Computed mean nearest-neighbour distance and surface energy, films with (001) faces

Entries: 9 films with (001) faces. Columns: mean nearest-neighbour distance and surface energy, as calculated with PET-OMat-S in UPET 0.3.1.

| crystal | crystal structure | film | mean nearest-neighbour distance (Å) | surface energy (J/m²) |
|---|---|---|---|---|
| TaB(001) | rock salt | 18.4 Å | 2.27 | 2.06 |
| Co2SbAsSe2(001) | P2_1 | 17.4 Å | 2.39 | 0.77 |
| Ni(001) | fcc | 6.9 Å | 2.44 | 2.45 |
| Ru(001) | fcc | 3.8 Å | 2.49 | 2.85 |
| CdNiSb4(001) | P2_1/c | 9.9 Å | 2.64 | 0.25 |
| HfCuGe(001) | I4/mmm | 6.7 Å | 2.68 | 1.53 |
| ScSe(001) | rock salt | 21.6 Å | 2.70 | 0.23 |
| ReTe2(001) | Pa-3 | 6.5 Å | 2.72 | 0.11 |
| Cd(001) | I4/mmm | 13.1 Å | 3.08 | 0.61 |

The mean nearest-neighbour distance spans 2.27 Å (TaB(001)) to 3.08 Å (Cd(001)). As a rule, though not without exceptions, a crystal with a higher surface energy has a smaller mean nearest-neighbour distance.

The comparison between Ru(001) and TaB(001) breaks the pattern. The surface energy is 2.85 J/m² for Ru(001) and 2.06 J/m² for TaB(001), but the mean nearest-neighbour distance of Ru(001), 2.49 Å, is larger than the 2.27 Å found for TaB(001). Likewise, Cd(001) has a higher surface energy than ScSe(001) (0.61 J/m² against 0.23 J/m²) while its mean nearest-neighbour distance (3.08 Å) is larger than that of ScSe(001) (2.70 Å).